# Exercise: mean nearest-neighbour distance and band gap for crystals of space group C2/m that contain nitrogen

We look at 13 crystals of space group C2/m that contain nitrogen. The table gives their mean nearest-neighbour distance and band gap. The values were calculated in VASP 6.6.1 with r2SCAN. Unlike the other values, the mean atomic mass follows directly from the formula.

```
crystal     mean atomic mass (u)  mean nearest-neighbour distance (Å)  band gap (eV)
Zn3SiGe2N6                    38                                 2.01           1.61
Mg3SiGe2N6                    28                                 2.01           3.47
YAl2GaN4                      34                                 2.05           2.33
Sc5Al2N7                      27                                 2.11           0.78
ZrHfMo4N6                     61                                 2.14           0.00
HfTa2W4N7                     98                                 2.14           0.00
Sc2Al3InN6                    31                                 2.15           2.64
HfW3N4                        98                                 2.18           0.00
Sc2GaInN4                     41                                 2.21           2.13
ZrNbN2                        53                                 2.23           0.00
Hf3CN2                        96                                 2.25           0.00
Hf3C2N                        96                                 2.28           0.00
YScIn2N4                      52                                 2.31           2.34
```

ZrNbN2 and YScIn2N4 have nearly the same mean atomic mass, 53 u and 52 u. Their band gap differs clearly: 0.00 eV against 2.34 eV. Crystals with a higher mean atomic mass mostly have a smaller band gap. Compare YScIn2N4 and Sc5Al2N7. The mean atomic mass is higher for YScIn2N4, 52 u against 27 u. Still, the band gap of YScIn2N4 is larger, 2.34 eV against 0.78 eV. 5 crystals in the table contain hafnium. Their mean band gap is 0.00 eV. The other crystals have a mean band gap of 1.91 eV.